Table of calculated ionisation energy and band gap: single layers

For 9 single layers, the ionisation energy and band gap were calculated with PBE0@PBE, using GPAW. The results are given in the table below. Structural relaxation was done in advance with PBE, and these calculations start from the relaxed structures.

| crystal | ionisation energy (eV) | band gap (eV) |
|---|---|---|
| AlN | 6.6 | 4.8 |
| CdI2 | 7.4 | 4.1 |
| AlGa2Se2S | 6.8 | 3.6 |
| SnS2 | 7.7 | 3.1 |
| Si5GeAs3P3 | 6.3 | 3.0 |
| Ge2AsP | 6.1 | 2.8 |
| As2Se3 | 5.9 | 1.8 |
| Sb4SeS5 | 6.5 | 1.7 |
| Sb4Se5S | 6.0 | 1.5 |

The highest ionisation energy in the table belongs to SnS2 (7.7 eV), and the lowest belongs to As2Se3 (5.9 eV). In most cases, a larger band gap goes together with a higher ionisation energy.

One exception: AlN has a larger band gap than SnS2 (4.8 eV against 3.1 eV), while the ionisation energy of AlN is lower (6.6 eV against 7.7 eV). Splitting the table by whether the crystals contain arsenic gives 3 crystals with a mean ionisation energy of 6.1 eV, and a mean of 6.8 eV for the rest.